# Mean nearest-neighbour distance, elastic constant C11 and bulk modulus of crystals that contain tin

I calculated the mean nearest-neighbour distance, elastic constant C11 and bulk modulus of 8 crystals that contain tin with rev-vdW-DF2, using Quantum ESPRESSO, and collected the results in the following table.

```
crystal	structure	mean nearest-neighbour distance (Å)	C11 (GPa)	bulk modulus (GPa)
SnI4	P-43m	2.714	9.3	6
SnSeS	P3m1	2.656	109.1	34
SnBr4	P-43m	2.483	10.1	6
AlSnPS	P3m1	2.449	104.2	32
SnCl4	P-43m	2.322	10.8	6
SnO	P4/nmm	2.245	93.2	40
SnPb3O6	R3	2.158	147.1	51
Si3SnO6	R3	1.860	222.8	53
```

The mean bulk modulus was 48 GPa for the 3 crystals that contain oxygen and 17 GPa for the remaining ones. When the crystals were compared, those with a higher bulk modulus mostly also had a higher elastic constant C11. This did not hold for SnO and SnSeS. The bulk modulus of SnO was higher, 40 GPa against 34 GPa, yet its elastic constant C11 was lower, 93.2 GPa against 109.1 GPa.